Calculations with r2SCAN+rVV10, performed in the unnamed code, provide the change in volume per atom, density of states near the Fermi level and distance to the site's neighbours of the 9 point defects in crystals that contain silicon tabulated below.

| crystal | crystal structure | defect | change in volume (%) | DOS within 0.4 eV of the Fermi level (states/eV per atom) | mean distance to neighbours (Å) |
|---|---|---|---|---|---|
| CoSi2 | fluorite | Pt-doped, cell of 24 atoms | 2.94 | 0.276 | 2.4495 |
| Co3Si | P6_3/mmc | As-doped, cell of 24 atoms | 0.97 | 1.050 | 2.4510 |
| ThOs2Si2 | I4/mmm | Au-doped, cell of 25 atoms | 0.58 | 0.387 | 2.5305 |
| NiSi | P2_13 | 12.5% Sn | 5.81 | 0.342 | 2.5557 |
| Ni3PtSi2Ge2 | Pm | 16.7% Cu | 1.53 | 0.310 | 2.6429 |
| YSi3 | I4/mmm | Sn-doped, cell of 32 atoms | 2.11 | 0.344 | 2.7301 |
| Ti3TaSi3Ge | Pmm2 | In-doped, cell of 32 atoms | 1.13 | 0.536 | 2.8521 |
| TiMoSi | Ima2 | 12.5% Ta | 0.72 | 0.683 | 2.9432 |
| Hf3Co2Si3 | Cmcm | 16.7% Ti | -1.50 | 0.684 | 2.9909 |

In general, the change in volume per atom is smaller where the density of states near the Fermi level is higher. The trend does not hold for all pairs. The density of states near the Fermi level of As-doped Co3Si is higher than that of Au-doped ThOs2Si2 (1.050 states/eV per atom against 0.387 states/eV per atom), but its change in volume per atom is larger (0.97 % against 0.58 %). The 3 crystals that contain cobalt have a mean density of states near the Fermi level of 0.670 states/eV per atom, compared with 0.434 states/eV per atom for the remaining ones.